# Shear modulus, formation energy, elastic constant C12 and elastic constant C33 of crystals of three elements

The table lists the shear modulus, formation energy, elastic constant C12 and elastic constant C33 of 12 crystals of three elements, calculated with PET-MAD-S 1.6 in UPET 0.3.1.

| crystal | structure | shear modulus (GPa) | formation energy (eV/atom) | C12 (GPa) | C33 (GPa) |
|---|---|---|---|---|---|
| SrCdSi | P-6m2 | 31.10 | -0.41 | 34 | 55.3 |
| CdHgS2 | P4/mmm | 27.25 | -0.42 | 52 | 108.9 |
| ThNCl | P4/nmm | 45.04 | -2.48 | 62 | 98.4 |
| TiAl2Ag | P-6m2 | 50.60 | -0.18 | 65 | 193.9 |
| Al2PN | P3m1 | 67.54 | -0.82 | 71 | 275.1 |
| B2CS | R3m | 167.14 | -0.20 | 83 | 223.4 |
| Lu2InN3 | P-3m1 | 110.95 | -1.41 | 89 | 356.3 |
| HfNbV4 | R-3m | 48.70 | 0.02 | 90 | 187.3 |
| LaPt2Sn | P4/mmm | 12.34 | -0.76 | 99 | 137.5 |
| TiV2C3 | P-3m1 | 167.31 | -0.75 | 109 | 414.2 |
| LuRu3Si2 | P6/mmm | 101.45 | -0.66 | 112 | 342.6 |
| YGa4N5 | R-3m | 109.80 | -0.47 | 164 | 475.2 |

The formation energy ranges from -2.48 eV/atom for ThNCl to 0.02 eV/atom for HfNbV4. The elastic constant C33 does not follow the formation energy in any evident way in this table. For the 4 crystals that contain nitrogen, the formation energy averages -1.29 eV/atom, compared with -0.42 eV/atom for all others.